**Computed change in volume per atom and maximum gap near the Fermi level of selected fluorine-doped crystals**

For 7 fluorine-doped crystals, change in volume per atom and maximum gap near the Fermi level were computed at the PBE level using VASP 6.6.1 and are summarized in the table.

| crystal | crystal structure | defect | change in volume (%) | max. gap near the Fermi level (eV) |
|---|---|---|---|---|
| TeO2 | P4_32_12 | F-doped, cell of 24 atoms | 3.39 | 1.094 |
| ZrTi3O8 | P2/m | F-doped, cell of 24 atoms | 1.56 | 2.178 |
| SiSn3O8 | Cmmm | F-doped, cell of 24 atoms | 3.61 | 0.516 |
| Si2C3 | I-4m2 | F-doped, cell of 50 atoms | 0.57 | 1.298 |
| ZnSiH6 | Imma | F-doped, cell of 32 atoms | 1.26 | 1.540 |
| PbTiO3 | Cmm2 | F-doped, +1% biaxial strain in the (110) plane, cell of 30 atoms | 0.42 | 2.252 |
| SnSiO4 | Cmmm | F-doped, cell of 24 atoms | 3.28 | 0.964 |

Among the listed crystals, change in volume per atom is largest for F-doped SiSn3O8 (3.61 %) and smallest for F-doped PbTiO3 (0.42 %). In most cases the maximum gap near the Fermi level is smaller where the change in volume per atom is larger. F-doped ZrTi3O8 deviates from this trend: its change in volume per atom (1.56 %) exceeds that of F-doped Si2C3 (0.57 %), yet its maximum gap near the Fermi level (2.178 eV) is larger than that of F-doped Si2C3 (1.298 eV).